We calculated the densities of states near the Fermi level of 19 crystals of three elements with PBEsol, using GPAW 26.7.0, and collected the results in this table. The crystal structures were relaxed with PBE before these calculations. The mean atomic mass column comes straight from the chemical formula, not from the calculations.

| crystal | DOS within 0.2 eV of the Fermi level (states/eV per atom) | mean atomic mass (u) |
|---|---|---|
| PdPt3Si4 (I4mm) | 0.158 | 100 |
| MnPtAs (half-Heusler) | 0.284 | 108 |
| SrHg2Si2 (Imm2) | 0.306 | 109 |
| ZrTiSi2 (Pmc2_1) | 0.312 | 49 |
| Ni2SiGe (P2_1/m) | 0.314 | 55 |
| Al2Cu3Ag3 (Pmm2) | 0.322 | 71 |
| Ta3Nb2C5 (C2/m) | 0.340 | 79 |
| Zn4Sb2S (P4/mmm) | 0.363 | 77 |
| Zn3Te2Se (P-3m1) | 0.417 | 88 |
| CoRuSi2 (P4/mmm) | 0.441 | 54 |
| Mn2NF (R-3m) | 0.538 | 36 |
| AlNiAu (I-4m2) | 0.576 | 94 |
| TaVS5 (Pm) | 0.623 | 56 |
| Cu2SeS (P3m1) | 0.800 | 60 |
| HfMoSi (half-Heusler) | 0.803 | 101 |
| CoPdSe2 (R-3m) | 0.899 | 81 |
| CdCu2O3 (I-4m2) | 0.999 | 48 |
| FeNiAu2 (P4/mmm) | 1.329 | 127 |
| CdFe2Hg (Heusler) | 1.910 | 106 |

Knowing the mean atomic mass of a crystal here doesn't tell you much about its density of states near the Fermi level. Compare MnPtAs and CdFe2Hg: almost the same mean atomic mass, at 108 u and 106 u, but a density of states near the Fermi level of 0.284 states/eV per atom against 1.910 states/eV per atom. The density of states near the Fermi level ranges from 0.158 states/eV per atom for PdPt3Si4 up to 1.910 states/eV per atom for CdFe2Hg.